This table holds calculated values of the mean nearest-neighbour distance and surface energy for 9 films that contain germanium. The calculations were done in MACE at the MACE-MPA-0 level.

\begin{tabular}{lrrrr}
\hline
crystal & crystal structure & film & mean nearest-neighbour distance (Å) & surface energy (J/m²) \\
\hline
Si2GeC(010) & Cm & 8.6 Å & 2.01 & 1.1 \\
WSiGe(100) & Ibam & 4.0 Å & 2.52 & 1.6 \\
YNi2Ge2(100) & I4/mmm & 8.1 Å & 2.46 & 1.4 \\
WMoSi3Ge(110) & P4mm & 6.9 Å & 2.56 & 1.8 \\
SiGeO4(100) & Pmn2\_1 & 4.2 Å & 1.70 & 1.8 \\
PdPtSiGe(100) & Pmn2\_1 & 5.4 Å & 2.44 & 1.2 \\
ZnGeP2(110) & I-42d & 5.8 Å & 2.33 & 0.7 \\
CoNiSiGe(010) & Pmn2\_1 & 16.0 Å & 2.31 & 1.7 \\
Ti2SiGe3(100) & C2 & 6.5 Å & 2.59 & 1.4 \\
\hline
\end{tabular}

ZnGeP2(110) and CoNiSiGe(010) have nearly the same mean nearest-neighbour distance (2.33 Å and 2.31 Å), yet their values of surface energy differ clearly: 0.7 J/m² against 1.7 J/m². For this set of crystals, the mean nearest-neighbour distance and the surface energy vary without any clear link between them.